Effective electron mass and volume per atom of crystals that contain zinc from calculation

Calculations with PBEsol+U in VASP 6.6.1 supply the effective electron mass and volume per atom of the 7 crystals that contain zinc gathered in the following table. Unlike the other columns, the mean atomic mass comes from the formula, not from the calculations.

```
crystal	structure	mean atomic mass (u)	electron mass (mₑ)	volume per atom (Å³)
Zn2SiGeP4	I-4	44.42	0.447	19.1
LuZn3As2P	P-6m2	78.85	0.104	24.2
Cs2MgZnF6	Fm-3m	46.95	0.460	14.5
ZnSiSbAs	I2_12_12_1	72.54	0.057	24.1
Mg2ZnHgTe2S2	Fmm2	79.24	0.137	26.8
Mg2ZnCdTe4	P3m1	92.10	0.118	32.2
ZnSiAs2	I-42d	60.83	0.336	21.1
```

Crystals with a larger volume per atom mostly have a smaller effective electron mass. For Mg2ZnHgTe2S2, the volume per atom of 26.8 Å³ exceeds the 24.1 Å³ of ZnSiSbAs, yet its effective electron mass is larger, 0.137 mₑ against 0.057 mₑ, contrary to the trend.